Net spin moments per atom across a set of crystals that contain oxygen

For 20 crystals that contain oxygen we list here the net spin moments per atom, which were obtained from calculations with WC, carried out in FLEUR. The crystal structures used here had been relaxed beforehand with PBE. The mean atomic mass in the table is not a result of the calculations but follows directly from the chemical formula.

| crystal | mean atomic mass (u) | net moment per atom (μB) |
|---|---|---|
| Gd2O3 (P-3m1) | 72.5 | 2.80 |
| Gd2CuO4 (I4/mmm) | 63.1 | 2.00 |
| NdO (rock salt) | 80.1 | 1.79 |
| GdScO3 (Pnma) | 50.0 | 1.40 |
| GdGaO3 (R3c) | 55.0 | 1.40 |
| LiScFe2O4 (P4/mmm) | 28.4 | 0.69 |
| LiCoO2 (P4/mmm) | 24.5 | 0.59 |
| LaFeO3 (cubic perovskite) | 48.6 | 0.57 |
| VO2 (rutile) | 27.6 | 0.33 |
| Sr3Ru2O7 (I4/mmm) | 48.1 | 0.32 |
| TaNb2VO8 (P-1) | 45.5 | 0.27 |
| HfV3O8 (Cmmm) | 38.3 | 0.25 |
| LiNiO2 (R-3m) | 24.4 | 0.25 |
| Sr2OsGeO6 (Fm-3m) | 53.4 | 0.20 |
| HfVO4 (P-4m2) | 48.9 | 0.17 |
| Ba2TaRuO6 (Fm-3m) | 65.3 | 0.10 |
| BiFeO3 (R3c) | 62.6 | 0.00 |
| CrPdO2 (C2/m) | 47.6 | 0.00 |
| NiO (R-3m) | 37.3 | 0.00 |
| CrPtO2 (C2/m) | 69.8 | 0.00 |

A mean net spin moment per atom of 1.90 μB is found for the 4 crystals that contain gadolinium, and of 0.35 μB for the rest. If one sets the mean atomic mass against the net spin moment per atom, no consistent pattern emerges for these crystals.